**Mean nearest-neighbour distance and band gap of crystals of space group R3**

For 15 crystals of space group R3, the mean nearest-neighbour distance and band gap were calculated with r2SCAN, using VASP, and are listed in the table. The mean atomic mass comes from the formula of each crystal rather than from the calculations.

```
crystal     mean nearest-neighbour distance (Å)  mean atomic mass (u)  band gap (eV)
InAu4Bi                                  2.8757                 185.3          0.000
Sc3Ga3WO12                               1.9333                  37.9          3.728
Zn3SeS2                                  2.3514                  56.5          2.364
AlGaIn2S6                                2.4209                  51.9          1.426
Sc2GaInSe6                               2.6180                  74.8          1.317
TiNi4Si3                                 2.3651                  45.9          0.000
ZrSi5Ge2C4                               2.0043                  35.4          0.768
ZrHf3Mo2N6                               2.2417                  75.2          0.000
Si5Ge2SnC4                               2.0123                  37.7          0.822
Li2ZrWO6                                 1.9502                  38.5          3.617
TiW                                      2.5899                 115.9          0.000
Ni3TeO6                                  1.9680                  40.0          1.662
K6NbPSe8                                 2.6779                  61.9          2.241
BaSrScSbO6                               2.1507                  48.8          4.321
ZnCd5Se4S2                               2.5066                  84.0          1.333
```

Crystals with a higher mean atomic mass tend to have a larger mean nearest-neighbour distance as well. One exception is ZrHf3Mo2N6. Its mean atomic mass of 75.2 u is higher than the 51.9 u of AlGaIn2S6, but its mean nearest-neighbour distance, 2.2417 Å, is smaller than that of AlGaIn2S6, 2.4209 Å. The same kind of exception appears for ZnCd5Se4S2 and K6NbPSe8. Of the two, ZnCd5Se4S2 has the higher mean atomic mass, 84.0 u against 61.9 u, but its mean nearest-neighbour distance is smaller: 2.5066 Å against 2.6779 Å for K6NbPSe8. At 2.8757 Å, the mean nearest-neighbour distance of InAu4Bi is the largest in the set. At the other end is Sc3Ga3WO12, with 1.9333 Å.